We report the band gaps of 10 crystals of space group P3m1 that contain sulfur, calculated at the LDA level with SIESTA. All structures had been relaxed with PBE before these calculations. The mean atomic mass is set by the formula, not by the calculations.

\begin{tabular}{lrr}
\hline
crystal & band gap (eV) & mean atomic mass (u) \\
\hline
CdHgTeS & 0.0 & 118 \\
Cd8Te3Se4S & 0.0 & 102 \\
MnZn4S5 & 0.2 & 48 \\
ZnCd2SeS2 & 0.5 & 72 \\
Cd2SeS & 0.6 & 84 \\
ZnCdSeS & 0.6 & 72 \\
RbLiS2 & 0.9 & 39 \\
MgCd2SeS2 & 1.0 & 65 \\
MgCdS2 & 1.8 & 50 \\
Mg3Se2S & 2.5 & 44 \\
\hline
\end{tabular}

The 3 crystals that contain magnesium have a mean band gap of 1.8 eV, compared with 0.4 eV for the rest. The band gap and the mean atomic mass broadly move in opposite directions: where the band gap is larger, the mean atomic mass is mostly lower. For Cd2SeS and MnZn4S5 the pattern is reversed: Cd2SeS leads in band gap (0.6 eV against 0.2 eV), yet its mean atomic mass is higher (84 u against 48 u).

The band gaps here, from LDA, are likely smaller than measured values. Not all of these crystals are known to be makeable, since calculations of this kind cannot show that, and some exist only on paper.